Calculated Debye temperatures of crystals that contain gallium

Calculated values of Debye temperatures follow for 18 crystals that contain gallium. Method: PET-MAD-S 1.6. Program: UPET. Mean atomic mass is taken from the formula rather than calculated.

```
crystal               mean atomic mass (u)  elastic Debye temperature (K)
GaInBi2 (R-3m)                      150.63                         148.40
AlGaIn4Sb2As4 (P3m1)                 91.60                         238.57
AlGa3PN3 (Cm)                        38.64                         582.06
AlGa2Sb2As (C222_1)                  80.81                         282.68
GaIn3Sb3As (Amm2)                   106.80                         211.01
Y4GaN5 (R3m)                         49.54                         350.07
Ga2CdS4 (Ama2)                       54.30                         268.35
ScGa2In3N6 (Cm)                      51.08                         453.23
Ga2In3N5 (Imm2)                      55.39                         456.45
Sc2GaN3 (P4/mmm)                     33.61                         806.44
Ga3AsN2 (Imm2)                       52.02                         467.76
AlGa4N5 (R3m)                        37.59                         670.62
Ga7Sb5As2 (R3m)                      89.05                         269.24
Y6AlGaCd2S14 (P3)                    54.33                         338.55
AlGa2InSb4 (R3m)                     96.04                         233.54
Y5GaN6 (Cm)                          49.86                         417.06
Ga2In2Sb3P (R3m)                     95.67                         226.50
HfZn3AlGa2 (P1)                      77.29                         326.92
```

- The lowest Debye temperature is that of GaInBi2, 148.40 K. The highest is that of Sc2GaN3, 806.44 K.
- On the whole, the mean atomic mass is lower where the Debye temperature is higher.
- Ga2In3N5 and Y4GaN5 are an exception. The Debye temperature of Ga2In3N5, 456.45 K, exceeds that of Y4GaN5, 350.07 K, yet the mean atomic mass of Ga2In3N5 is higher: 55.39 u against 49.54 u.
- Among the crystals, the 8 that contain nitrogen average 525.46 K in Debye temperature. The others average 254.38 K.